The table below lists the basal-plane product of resistivity and mean free path, density and lattice parameter a of 9 crystals of space group I4/mmm. All values were calculated with PBE in Quantum ESPRESSO 7.5.

| crystal | basal-plane product of resistivity and mean free path (×10⁻¹⁶ Ω m²) | density (g/cm³) | a (Å) |
|---|---|---|---|
| CsO2 | 24.933 | 3.8 | 4.4545 |
| HfH2 | 19.487 | 11.4 | 3.4930 |
| ScAu2 | 16.171 | 13.0 | 3.5641 |
| TiAl3 | 14.192 | 3.4 | 3.8449 |
| ScCu2 | 13.094 | 6.3 | 3.3011 |
| VNi3 | 12.249 | 8.4 | 3.5269 |
| Au2Pt | 8.110 | 19.1 | 2.8847 |
| Cu2Pt | 7.521 | 13.6 | 2.8063 |
| In | 7.314 | 6.9 | 3.4692 |

Looking at the basal-plane product of resistivity and mean free path column, the largest value is 24.933 ×10⁻¹⁶ Ω m² for CsO2 and the smallest is 7.314 ×10⁻¹⁶ Ω m² for In. The basal-plane product of resistivity and mean free path and the lattice parameter a tend to go together in this table: a larger basal-plane product of resistivity and mean free path usually comes with a larger lattice parameter a. The trend does not hold for HfH2 and TiAl3. The basal-plane product of resistivity and mean free path is 19.487 ×10⁻¹⁶ Ω m² for HfH2 and 14.192 ×10⁻¹⁶ Ω m² for TiAl3, while the lattice parameter a is 3.4930 Å and 3.8449 Å respectively, so the lattice parameter a of HfH2 is smaller. Likewise, Au2Pt has a larger basal-plane product of resistivity and mean free path than In (8.110 ×10⁻¹⁶ Ω m² and 7.314 ×10⁻¹⁶ Ω m²), but its lattice parameter a is smaller than that of In: 2.8847 Å for Au2Pt compared with 3.4692 Å for In.